For 8 crystals of space group R-3c that contain aluminium, the band gap, formation energy and lattice parameter a were calculated with LDA, using SIESTA 5.4.2, and the results are collected in the table.

```
crystal  band gap (eV)  formation energy (eV/atom)  a (Å)
Al5Co            0.000                       -0.10   4.62
AlH3             2.131                       -0.18   4.29
TaAl5            0.000                       -0.20   4.97
Al5Mo            0.000                       -0.25   4.87
AlInSe3          0.000                       -0.58   6.71
AlInS3           1.168                       -0.91   6.34
Al2S3            2.293                       -1.31   6.01
AlInO3           2.244                       -2.68   5.14
```

In most pairs of crystals, the one with the larger lattice parameter a has the lower formation energy. AlInSe3 and AlInO3 go against this tendency: AlInSe3 has the larger lattice parameter a (6.71 Å against 5.14 Å), yet its formation energy is higher, -0.58 eV/atom against -2.68 eV/atom. Band gaps calculated with LDA are usually smaller than measured ones.